**Calculated surface energy, band gap and mean nearest-neighbour distance of films that contain tellurium**

The surface energy, band gap and mean nearest-neighbour distance given here for 8 films that contain tellurium were calculated, with PBE as the method and GPAW 26.7.0 as the code.

| crystal | crystal structure | film | surface energy (J/m²) | band gap (eV) | mean nearest-neighbour distance (Å) |
|---|---|---|---|---|---|
| Rb2TeCl6(111) | Fm-3m | 12.2 Å | 0.0 | 2.70 | 2.787 |
| K2Te(111) | antifluorite | 9.5 Å | 0.1 | 2.06 | 3.539 |
| Be2Cd2TeS3(11-20) | P3m1 | 7.8 Å | -0.1 | 1.69 | 2.273 |
| CdTe(10-10) | wurtzite | 16.2 Å | 0.2 | 1.06 | 2.817 |
| Ba2Te3(110) | I4_1md | 7.0 Å | 0.3 | 0.74 | 3.158 |
| AuGe2SbTe5(11-20) | P3m1 | 6.3 Å | 0.2 | 0.00 | 2.730 |
| MnCrTe2(11-20) | R3m | 4.4 Å | 0.3 | 0.00 | 2.706 |
| CrFeTe2(010) | Imm2 | 11.4 Å | 0.6 | 0.00 | 2.612 |

In most cases, the crystal with the larger band gap has the lower surface energy. An example that does not fit is Ba2Te3(110), whose band gap (0.74 eV) is larger than that of AuGe2SbTe5(11-20) (0.00 eV), although its surface energy (0.3 J/m²) is higher than that of AuGe2SbTe5(11-20) (0.2 J/m²).